### Crystals with the zinc-blende structure and their lattice parameter a and density

The table below lists the lattice parameter a and density of 7 crystals with the zinc-blende structure, calculated with BLYP+D3(BJ) in the unnamed code. From the formula alone follows the mean atomic mass, so this column is not a calculated result.

```
crystal   a (Å)  density (g/cm³)  mean atomic mass (u)
HgTe     6.5661             7.70                164.09
CdTe     6.5118             5.77                120.00
HgSe     6.2012             7.79                139.78
CuI      5.9782             5.92                 95.22
HgS      5.9538             7.32                116.33
InP      5.9084             4.70                 72.90
BP       4.5061             3.03                 20.89
```

Where the lattice parameter a is larger, the mean atomic mass is in most cases higher too. This does not hold for CdTe and HgSe. The lattice parameter a of CdTe is larger (6.5118 Å against 6.2012 Å), while its mean atomic mass is lower (120.00 u against 139.78 u). Replacing one element by the next heavier member of its group raises the lattice parameter a each time: HgS 5.9538 Å, HgSe 6.2012 Å, HgTe 6.5661 Å. The lattice parameter a ranges from 4.5061 Å for BP to 6.5661 Å for HgTe.